Values of outward shift of the neighbours, defect formation energy and maximum shift of a host atom for point defects in crystals that contain selenium

Listed here are the outward shift of the neighbours, defect formation energy and maximum shift of a host atom of 10 point defects in crystals that contain selenium. Each value was computed with PET-OMat-S in UPET 0.3.1.

| crystal | crystal structure | defect | mean outward shift of neighbours (Å) | defect formation energy (eV) | max. shift of a host atom (Å) |
|---|---|---|---|---|---|
| Mg3Te2Se | I-4m2 | Mg vacancy (next to 4 Te), cell of 29 atoms | −0.2 | 3.8 | 0.3 |
| Hg2SeS | P3m1 | S-on-Se antisite, cell of 36 atoms | −0.1 | 0.1 | 0.1 |
| CdPbTeSe | R3m | Pb vacancy, +3% biaxial strain in the (0001) plane, cell of 27 atoms | 0.2 | 1.6 | 0.2 |
| InCuSe2 | P3m1 | Cu-on-In antisite, cell of 36 atoms | −0.2 | 0.4 | 0.2 |
| Ti3SeS5 | – | S vacancy (site 2 of 5), sheet, cell of 26 atoms | 0.3 | 1.8 | 0.4 |
| Cd4Te2SeS | R3m | Te-on-S antisite, cell of 32 atoms | 0.2 | 0.2 | 0.2 |
| Pb2SeS | R-3m | Se vacancy, cell of 27 atoms | 0.0 | 2.2 | 0.2 |
| Pb4SeS3 | R-3m | Se-on-S antisite (site 1 of 2), cell of 32 atoms | 0.1 | 0.0 | 0.1 |
| Zn2TeSe | P3m1 | Se vacancy (site 1 of 3), cell of 35 atoms | 0.0 | 3.1 | 1.0 |
| As2Se3 | – | Se-on-As antisite (6-fold site), sheet, cell of 30 atoms | 0.0 | 1.4 | 0.1 |

A larger maximum shift of a host atom goes with a higher defect formation energy in most cases here. Not every pair fits. For the Te-on-S antisite in Cd4Te2SeS the maximum shift of a host atom is 0.2 Å, for the Se-on-As antisite in As2Se3 it is 0.1 Å, so the Te-on-S antisite in Cd4Te2SeS has the larger maximum shift of a host atom. Its defect formation energy, 0.2 eV, is still lower than that of the Se-on-As antisite in As2Se3, 1.4 eV. At 3.8 eV, the defect formation energy of the Mg vacancy in Mg3Te2Se is the highest here. The defect formation energy of the Se-on-S antisite in Pb4SeS3, 0.0 eV, is the lowest.